Band gap, lattice parameter a, effective electron mass and density in crystals with the spinel structure

The table lists the band gap, lattice parameter a, effective electron mass and density of 9 crystals with the spinel structure, calculated with LDA in VASP 6.6.1.

| crystal | band gap (eV) | a (Å) | electron mass (mₑ) | density (g/cm³) |
|---|---|---|---|---|
| Mg2PbO4 | 0.681 | 8.652 | 0.132 | 6.559 |
| Lu2CdS4 | 0.798 | 10.865 | 0.202 | 6.117 |
| Y2CdSe4 | 0.387 | 11.512 | 0.131 | 5.277 |
| In2CdS4 | 1.194 | 10.764 | 0.112 | 5.010 |
| Sc2ZnO4 | 2.970 | 8.621 | 0.453 | 4.546 |
| Y2CdS4 | 0.858 | 11.042 | 0.213 | 4.129 |
| MgCo2S4 | 0.578 | 9.592 | 0.594 | 4.070 |
| CaCo2S4 | 0.749 | 9.893 | 0.579 | 3.926 |
| Sc2CdS4 | 0.657 | 10.581 | 0.226 | 3.707 |

With 6.559 g/cm³, Mg2PbO4 shows the highest density of the crystals listed, whereas Sc2CdS4 shows the lowest density, 3.707 g/cm³. For the majority of entries, a larger effective electron mass is accompanied by a lower density. The tendency does not hold for Mg2PbO4 relative to In2CdS4: with 0.132 mₑ against 0.112 mₑ, Mg2PbO4 has the larger effective electron mass, but its density of 6.559 g/cm³ is higher than that of In2CdS4, 5.010 g/cm³. Separating the 6 crystals that contain sulfur from the others gives mean density values of 4.493 g/cm³ and 5.461 g/cm³, respectively.